Below are the formation energy and mean nearest-neighbour distance of 16 crystals of three elements. All values were calculated with PBE, using VASP.

| crystal | formation energy (eV/atom) | mean nearest-neighbour distance (Å) |
|---|---|---|
| NbAlO4 (Pmma) | -2.7362 | 1.91 |
| AlCd2O4 (spinel) | -1.4674 | 1.96 |
| TiNbB4 (Immm) | -0.8925 | 1.99 |
| MnMoN2 (P-6m2) | -0.3135 | 2.13 |
| HfTaC2 (C2/m) | -0.8552 | 2.26 |
| ZrHf2C3 (Cmmm) | -0.9827 | 2.33 |
| Ni2SeS (P-3m1) | -0.2383 | 2.44 |
| Al3NiRu (I4mm) | -0.6110 | 2.53 |
| YMnSi (P4/nmm) | -0.5996 | 2.59 |
| LiZnPt2 (P4/mmm) | -0.5515 | 2.60 |
| In2CdSe4 (Aem2) | -0.5683 | 2.62 |
| Ga4InSb5 (R3m) | -0.1362 | 2.71 |
| Ag2IF (R-3m) | -0.6072 | 2.72 |
| Li3Zn3Cr2 (P4mm) | 0.2139 | 2.73 |
| CoAu5Sn6 (P-3m1) | -0.1673 | 2.77 |
| Pb4TeS3 (Cm) | -0.4754 | 2.91 |

In most cases, a crystal whose mean nearest-neighbour distance is larger also has a higher formation energy. Compare Ag2IF with Ni2SeS: the mean nearest-neighbour distance is 2.72 Å and 2.44 Å, so Ag2IF has the larger mean nearest-neighbour distance. The formation energy of Ag2IF (-0.6072 eV/atom) is nevertheless lower than that of Ni2SeS (-0.2383 eV/atom). In the table, Pb4TeS3 has the largest mean nearest-neighbour distance, at 2.91 Å, and NbAlO4 has the smallest mean nearest-neighbour distance, at 1.91 Å.